**Calculated elastic constant C33, elastic constant C44 and density of states near the Fermi level of crystals that contain titanium**

Below are 17 crystals that contain titanium. For each, the elastic constant C33, elastic constant C44 and density of states near the Fermi level were calculated. The calculations used PBE in VASP 6.6.1.

```json
[
  {"crystal": "TiAl5CoMo (P4/mmm)", "C33 (GPa)": 229, "C44 (GPa)": 90, "DOS within 0.2 eV of the Fermi level (states/eV per atom)": 0.74},
  {"crystal": "TiNbAl5Co (P4/mmm)", "C33 (GPa)": 220, "C44 (GPa)": 89, "DOS within 0.2 eV of the Fermi level (states/eV per atom)": 0.68},
  {"crystal": "TiNbAlC (P-6m2)", "C33 (GPa)": 277, "C44 (GPa)": 125, "DOS within 0.2 eV of the Fermi level (states/eV per atom)": 0.36},
  {"crystal": "TiVC (R3m)", "C33 (GPa)": 248, "C44 (GPa)": 19, "DOS within 0.2 eV of the Fermi level (states/eV per atom)": 0.89},
  {"crystal": "TiAl6W (P4/mmm)", "C33 (GPa)": 262, "C44 (GPa)": 99, "DOS within 0.2 eV of the Fermi level (states/eV per atom)": 0.35},
  {"crystal": "TiAlC2 (R-3m)", "C33 (GPa)": 325, "C44 (GPa)": 79, "DOS within 0.2 eV of the Fermi level (states/eV per atom)": 0.46},
  {"crystal": "Ti2AlN3 (P-3m1)", "C33 (GPa)": 536, "C44 (GPa)": 182, "DOS within 0.2 eV of the Fermi level (states/eV per atom)": 0.27},
  {"crystal": "TiZn2Ni2Au (P4mm)", "C33 (GPa)": 170, "C44 (GPa)": 72, "DOS within 0.2 eV of the Fermi level (states/eV per atom)": 0.76},
  {"crystal": "TiMoN2 (P-3m1)", "C33 (GPa)": 747, "C44 (GPa)": 247, "DOS within 0.2 eV of the Fermi level (states/eV per atom)": 0.29},
  {"crystal": "HfTiC2 (P4/mmm)", "C33 (GPa)": 509, "C44 (GPa)": 166, "DOS within 0.2 eV of the Fermi level (states/eV per atom)": 0.15},
  {"crystal": "TiAlN2 (P-4m2)", "C33 (GPa)": 278, "C44 (GPa)": 98, "DOS within 0.2 eV of the Fermi level (states/eV per atom)": 0.59},
  {"crystal": "TiTaRu2 (P4/mmm)", "C33 (GPa)": 292, "C44 (GPa)": 88, "DOS within 0.2 eV of the Fermi level (states/eV per atom)": 0.83},
  {"crystal": "TiNb2N3 (I4/mmm)", "C33 (GPa)": 636, "C44 (GPa)": 106, "DOS within 0.2 eV of the Fermi level (states/eV per atom)": 0.47},
  {"crystal": "TiNbC2 (P4/mmm)", "C33 (GPa)": 627, "C44 (GPa)": 185, "DOS within 0.2 eV of the Fermi level (states/eV per atom)": 0.33},
  {"crystal": "TiTaAl5Co (P4/mmm)", "C33 (GPa)": 223, "C44 (GPa)": 93, "DOS within 0.2 eV of the Fermi level (states/eV per atom)": 0.62},
  {"crystal": "TiMoCS (P-6m2)", "C33 (GPa)": 328, "C44 (GPa)": 73, "DOS within 0.2 eV of the Fermi level (states/eV per atom)": 0.46},
  {"crystal": "TiAs (P6_3/mmc)", "C33 (GPa)": 197, "C44 (GPa)": 114, "DOS within 0.2 eV of the Fermi level (states/eV per atom)": 0.47}
]
```

Where the density of states near the Fermi level is higher, the elastic constant C33 is mostly lower. TiTaRu2 is an exception. Its density of states near the Fermi level is higher than that of TiAs, 0.83 states/eV per atom against 0.47 states/eV per atom. Yet its elastic constant C33 is higher, 292 GPa against 197 GPa.